## Films that contain gallium: ionisation energy, band gap and electron affinity

For 15 films that contain gallium I give here the ionisation energy, band gap and electron affinity. The values come from my own calculations with PBEsol+D3(BJ), run in GPAW. Before these calculations I relaxed the crystal structures with a different method, PBE.

```
crystal            crystal structure    film  ionisation energy (eV)  band gap (eV)  electron affinity (eV)
Ga2InSb2As(11-20)               P3m1   8.8 Å                   4.756           0.74                     4.0
AlGa2As3(100)                   Imm2   6.1 Å                   5.103           0.33                     4.8
GaN(110)                 zinc blende   9.6 Å                   5.870           1.49                     4.4
GaAlN2(11-20)                   P3m1   9.5 Å                   5.886           2.25                     3.6
Al2Ga3As3P2(100)                Imm2   6.0 Å                   5.355           0.37                     5.0
GaInSbAs(11-20)                  R3m   8.8 Å                   4.798           0.76                     4.0
Ga3BiAs2(100)                  I-4m2   4.2 Å                   4.333           0.62                     3.7
Al4GaP5(100)                     I-4   4.4 Å                   5.780           0.73                     5.1
Ga2O3(0001)                     R-3c   4.5 Å                   6.343           2.24                     4.1
GaP(11-20)                  wurtzite  11.6 Å                   5.401           1.51                     3.9
Li2AlGaO4(010)                  C2/m   7.2 Å                   5.856           2.55                     3.3
GaInN2(010)                   Pmc2_1  17.7 Å                   5.209           0.42                     4.8
GaInSb2(11-20)                  P3m1   9.1 Å                   4.822           0.93                     3.9
GaInP2(100)                   Pmn2_1   6.1 Å                   5.566           1.14                     4.4
Al5GaAs4P2(010)                   Cm  18.0 Å                   5.314           0.92                     4.4
```

On the whole, the band gap is larger where the ionisation energy is higher. The band gap of Al2Ga3As3P2(100) is smaller than that of GaInSbAs(11-20) (0.37 eV against 0.76 eV), even though Al2Ga3As3P2(100) has the higher ionisation energy (5.355 eV against 4.798 eV). Likewise, Al4GaP5(100) runs against the tendency when set beside GaInSb2(11-20): its ionisation energy is higher (5.780 eV against 4.822 eV), while its band gap is smaller (0.73 eV against 0.93 eV). Of the crystals listed, Li2AlGaO4(010) has the largest band gap, 2.55 eV, and AlGa2As3(100) the smallest, 0.33 eV. The ionisation energy hardly differs between Al4GaP5(100) (5.780 eV) and Li2AlGaO4(010) (5.856 eV), yet the band gap does: 0.73 eV against 2.55 eV.